The table below lists the volume per atom, transverse speed of sound, Young's modulus and bulk modulus of 8 crystals that contain nickel. I calculated all values with PET-OMat-S in UPET.

| crystal | structure | volume per atom (Å³) | transverse speed of sound (km/s) | Young's modulus (GPa) | bulk modulus (GPa) |
|---|---|---|---|---|---|
| Ni3Cu | Cu3Au type | 10.966 | 2.9 | 208.03 | 192 |
| AlCoNi2 | R-3m | 11.587 | 3.2 | 193.35 | 168 |
| Fe2CoNi | P2/m | 11.342 | 2.8 | 171.55 | 181 |
| NiRuGe2 | P2_1/m | 14.458 | 2.5 | 150.55 | 148 |
| NiIrAs | P4/nmm | 13.582 | 1.9 | 138.37 | 206 |
| Ti5Nb2NiSi8 | Pm | 14.934 | 3.2 | 138.05 | 135 |
| InNi2Sb | P4/mmm | 16.313 | 1.1 | 32.01 | 105 |
| K2NiAs2 | Cmcm | 27.231 | 1.9 | 30.14 | 20 |

The volume per atom ranges from 10.966 Å³ for Ni3Cu to 27.231 Å³ for K2NiAs2. As a tendency, the Young's modulus falls as the volume per atom rises in this table. AlCoNi2 and Fe2CoNi go against this: with 11.587 Å³ against 11.342 Å³, AlCoNi2 has the larger volume per atom, while its Young's modulus (193.35 GPa) is higher than that of Fe2CoNi (171.55 GPa).